The table lists the volume per atom, lattice parameter c and effective electron mass of 8 crystals of space group C222_1 that contain oxygen, as calculated with PBE in the unnamed plane-wave code.

| crystal | volume per atom (Å³) | c (Å) | electron mass (mₑ) |
|---|---|---|---|
| SnO2 | 23.527 | 9.7863 | 0.49 |
| TiO2 | 24.643 | 9.6834 | 1.03 |
| GeO2 | 17.011 | 8.7425 | 0.50 |
| SiO2 | 15.697 | 8.3971 | 0.55 |
| SnSiO4 | 17.504 | 7.5769 | 0.58 |
| SiGeO4 | 15.304 | 7.1193 | 0.54 |
| NaLiAl2O4 | 11.907 | 6.7166 | 0.45 |
| SiCO4 | 10.559 | 6.3063 | 0.57 |

With 9.7863 Å, the lattice parameter c of SnO2 is the largest in the table. That of SiCO4, 6.3063 Å, is the smallest. As a rule, crystals whose volume per atom is larger also have a larger lattice parameter c. An exception is formed by TiO2 and SnO2: TiO2 has the larger volume per atom (24.643 Å³ against 23.527 Å³), yet its lattice parameter c is smaller (9.6834 Å against 9.7863 Å). A steady rise of the lattice parameter c is found along the series SiO2 8.3971 Å, GeO2 8.7425 Å, SnO2 9.7863 Å, where only one element changes down a group. Crystals that contain silicon, 4 in number, average 7.3499 Å in lattice parameter c, while the remaining crystals average 8.7322 Å.